In the following table I have gathered the distance to the site's neighbours and change in volume per atom of 17 copper-doped crystals, which were obtained from MACE-MPA-0 calculations carried out in MACE 0.3.16.

| crystal | crystal structure | defect | mean distance to neighbours (Å) | change in volume (%) |
|---|---|---|---|---|
| Fe | hcp | Cu-doped, cell of 36 atoms | 2.47 | 3.323 |
| Co2NiIrSi4 | Pm | Cu-doped, cell of 32 atoms | 2.41 | 0.859 |
| Co2NiSiGe | P-6m2 | Cu-doped, +1.5% biaxial strain in the (0001) plane, cell of 30 atoms | 2.45 | 0.460 |
| Nb4NiSi | P4/mcc | Cu-doped, cell of 24 atoms | 2.63 | 0.434 |
| MoN | P6_3mc | Cu-doped, cell of 32 atoms | 2.22 | 0.389 |
| Mg4ZnO5 | R-3m | Cu-doped, cell of 40 atoms | 2.18 | 0.019 |
| FeIr4 | I4/m | Cu-doped, cell of 30 atoms | 2.72 | -0.031 |
| MgCdO2 | P3m1 | Cu-doped, cell of 36 atoms | 2.06 | -0.033 |
| MgBe3O4 | I-42m | Cu-doped, cell of 64 atoms | 1.96 | -0.040 |
| La2MgMnO6 | R-3 | Cu-doped, cell of 40 atoms | 2.06 | -0.047 |
| PdPtS2 | Pmm2 | Cu-doped, cell of 32 atoms | 2.33 | -0.352 |
| Li2CoCl4 | Cmmm | Cu-doped, cell of 28 atoms | 2.49 | -0.408 |
| ZrHf3O8 | I-42m | Cu-doped, cell of 24 atoms | 1.96 | -0.525 |
| Mn2Ni3Pd3 | P-4m2 | Cu-doped, cell of 32 atoms | 2.70 | -0.569 |
| Co3Ir | P6_3/mmc | Cu-doped, cell of 24 atoms | 2.55 | -0.789 |
| Pd2Pt | P-3m1 | Cu-doped, cell of 27 atoms | 2.76 | -0.856 |
| Sc2CdS4 | spinel | Cu-doped, cell of 28 atoms | 2.39 | -2.543 |

The distance to the site's neighbours does not follow the change in volume per atom in any obvious pattern across this set of crystals. If the table is split into the 5 crystals that contain oxygen and the others, the mean distance to the site's neighbours is 2.04 Å for the first group and 2.51 Å for the second.